Here we look at 12 point defects in crystals that contain lithium. For each one, the distance to the site's neighbours, maximum gap near the Fermi level and change in volume per atom were computed with PBE, using VASP 6.6.1, and the results are collected in the table.

```
crystal     crystal structure                                                              defect  mean distance to neighbours (Å)  max. gap near the Fermi level (eV)  change in volume (%)
NaLi4Ag3S4              P-43m                                                              25% Pb                             2.92                                1.24                 13.45
LiGaS2                    R3m                                                            12.5% Br                             2.75                                0.51                  7.97
Li16Nb2N8O                R-3                                          Na-doped, cell of 27 atoms                             2.46                                3.29                  4.10
LiNbO3                    R3c                                                            12.5% Cd                             2.35                                2.99                  2.81
LiNbWO6                    R3                                          Na-doped, cell of 36 atoms                             2.39                                2.64                  2.71
LiPF6                     R-3  As-doped, +3% biaxial strain in the (0001) plane, cell of 32 atoms                             1.77                                5.10                  1.29
NaLi7O4                 P-43m                                          Ag-doped, cell of 48 atoms                             2.36                                3.41                  1.24
Li2ZrWO6                   R3                                                             8.33% N                             2.21                                1.91                  1.09
Li2TaNbO6                 R-3                                           W-doped, cell of 40 atoms                             1.95                                2.56                  0.03
LiTa2AgO6                  R3                                          Mg-doped, cell of 40 atoms                             2.18                                2.15                 -0.22
NaLiNb2O6                  R3                                                            12.5% Ti                             1.87                                2.99                 -0.40
LiLaSO                 P4/nmm                                                            12.5% Hf                             2.06                                2.29                 -1.99
```

- Scanning the distance to the site's neighbours column, you will find the largest value for NaLi4Ag3S4 with 25% Pb, at 2.92 Å, and the smallest for As-doped LiPF6, at 1.77 Å.
- Sort the rows by change in volume per atom and the distance to the site's neighbours mostly climbs along with it, so a larger change in volume per atom usually means a larger distance to the site's neighbours.
- Not every pair follows this rule. As-doped LiPF6 has a larger change in volume per atom than Mg-doped LiTa2AgO6 (1.29 % against -0.22 %), yet its distance to the site's neighbours is smaller: 1.77 Å against 2.18 Å.
- Group the crystals by whether they contain sulfur. The 3 that do have a mean distance to the site's neighbours of 2.58 Å, the others one of 2.17 Å.